## A table of volume per atom and Debye temperature for crystals of four elements

The table below lists the volume per atom and Debye temperature of 9 crystals of four elements, calculated with PBEsol in VASP 6.6.1.

| crystal | volume per atom (Å³) | elastic Debye temperature (K) |
|---|---|---|
| YSc3InN5 (Imm2) | 12.1 | 691.4 |
| YbYAl2O6 (P-3m1) | 11.4 | 577.1 |
| Na3LiAl4O8 (C2) | 12.1 | 559.3 |
| Hf2SiGeO8 (I-4) | 9.9 | 552.3 |
| KAlC2O6 (R-3) | 11.4 | 548.9 |
| LuY2ScO6 (P-6m2) | 13.9 | 470.5 |
| GaIn2Cu3O6 (C2/m) | 12.7 | 377.7 |
| Li2HSCl (Imma) | 18.5 | 220.2 |
| Ba2Mg4Bi3As (Cm) | 31.5 | 217.7 |

As a rule, the larger the volume per atom, the lower the Debye temperature, though not without exceptions. One pair that goes against it is YSc3InN5 (volume per atom 12.1 Å³, Debye temperature 691.4 K) and Hf2SiGeO8 (volume per atom 9.9 Å³, Debye temperature 552.3 K). YSc3InN5 has the larger volume per atom, yet its Debye temperature is higher.

Na3LiAl4O8 is another exception: its volume per atom is larger than that of KAlC2O6 (12.1 Å³ against 11.4 Å³), yet its Debye temperature is higher (559.3 K against 548.9 K). Mean volume per atom: 11.9 Å³ for the 6 crystals that contain oxygen, 20.7 Å³ for all others.